11 films with (010) faces that contain selenium. Columns: electron affinity and ionisation energy. Values calculated with PBEsol, run in VASP 6.6.1.

| crystal | crystal structure | film | electron affinity (eV) | ionisation energy (eV) |
|---|---|---|---|---|
| Ge2SnTe2Se(010) | Cm | 4.2 Å | 4.0 | 4.58 |
| Sb2Te2Se(010) | C2/m | 8.4 Å | 4.3 | 4.72 |
| Ga2Se3(010) | Cc | 11.7 Å | 4.1 | 5.39 |
| Mg4TeSe3(010) | Cm | 6.4 Å | 3.4 | 5.80 |
| Mg5Se2S3(010) | Cm | 8.2 Å | 3.3 | 6.31 |
| ZnCd2SeS2(010) | Imm2 | 12.1 Å | 4.3 | 5.72 |
| CdHg2Te2Se(010) | – | 14 Å, Se at the surface | 4.8 | 5.20 |
| Ge3TeSeS(010) | Cm | 9.9 Å | 4.2 | 4.76 |
| Cd4HgTe4Se(010) | Imm2 | 11.4 Å | 4.4 | 5.21 |
| RbBSe3(010) | P2_1/c | 6.1 Å | 2.0 | 3.81 |
| LiInSe2(010) | Pna2_1 | 4.2 Å | 3.9 | 6.19 |

Checked electron affinity against ionisation energy: no clear connection in these data. The highest ionisation energy belongs to Mg5Se2S3(010) (6.31 eV) and the lowest to RbBSe3(010) (3.81 eV).